**Results for crystals of space group P4mm that contain oxygen: density and lattice parameter a**

Below are the calculated density and lattice parameter a of 8 crystals of space group P4mm that contain oxygen. The calculations used PBE+D3(BJ) as implemented in ABINIT.

| crystal | density (g/cm³) | a (Å) |
|---|---|---|
| CuSnO2 | 5.78 | 3.8363 |
| Sb2IBrO2 | 6.22 | 3.8571 |
| InBiO2 | 8.11 | 3.8935 |
| GaCuO2 | 5.61 | 3.9212 |
| CdSnO2 | 6.40 | 3.9725 |
| HgBiO2 | 10.22 | 3.9873 |
| AuBiO2 | 11.72 | 4.0539 |
| CuBiO2 | 8.95 | 4.0549 |

The largest lattice parameter a in the table belongs to CuBiO2 (4.0549 Å), the smallest to CuSnO2 (3.8363 Å). As a rule, though not without exceptions, the density is higher for crystals whose lattice parameter a is larger. A departure from this pattern is seen for GaCuO2 and Sb2IBrO2. Their lattice parameters a are 3.9212 Å and 3.8571 Å, so GaCuO2 has the larger lattice parameter a, but the densities are 5.61 g/cm³ and 6.22 g/cm³, so the density of GaCuO2 is lower. Although the lattice parameter a of AuBiO2 (4.0539 Å) is close to that of CuBiO2 (4.0549 Å), the two differ noticeably in density, with 11.72 g/cm³ against 8.95 g/cm³.